## Crystals that contain carbon: elastic constant C33, density, elastic constant C11 and minimum optical phonon frequency

This brief covers 9 crystals that contain carbon. The elastic constant C33, density, elastic constant C11 and minimum optical phonon frequency in the table come from my SevenNet-l3i5 calculations in SevenNet 0.13.0.

| crystal | C33 (GPa) | density (g/cm³) | C11 (GPa) | min. optical phonon at Γ (cm⁻¹) |
|---|---|---|---|---|
| Si2Sn3C3 (P3m1) | 81.3 | 5.5 | 181.1 | 17.13 |
| Cd4CCl4 (I4/mmm) | 86.2 | 5.5 | 75.0 | 42.24 |
| HfTa3C2N2 (P3m1) | 498.7 | 13.7 | 394.4 | 51.13 |
| Zr2HfCN2 (P3m1) | 382.7 | 9.0 | 417.9 | 69.70 |
| Al2TeC (R3m) | 113.0 | 4.3 | 140.2 | 97.30 |
| Hf2Ti2CN3 (R-3m) | 426.6 | 9.7 | 434.0 | 98.10 |
| Ta4V2C3N3 (P-62m) | 726.1 | 12.0 | 383.1 | 117.95 |
| HfMoC (P3m1) | 360.3 | 11.1 | 314.8 | 140.92 |
| NbVC2 (P-6m2) | 657.2 | 5.7 | 367.1 | 171.68 |

The highest minimum optical phonon frequency in the table belongs to NbVC2, at 171.68 cm⁻¹, and the lowest to Si2Sn3C3, at 17.13 cm⁻¹. Crystals with a higher elastic constant C33 mostly have a higher minimum optical phonon frequency as well, though not in every case. I note an exception in HfTa3C2N2 and HfMoC. The elastic constant C33 is 498.7 GPa for HfTa3C2N2 and 360.3 GPa for HfMoC, and the minimum optical phonon frequency is 51.13 cm⁻¹ and 140.92 cm⁻¹, so the minimum optical phonon frequency of HfTa3C2N2 is lower.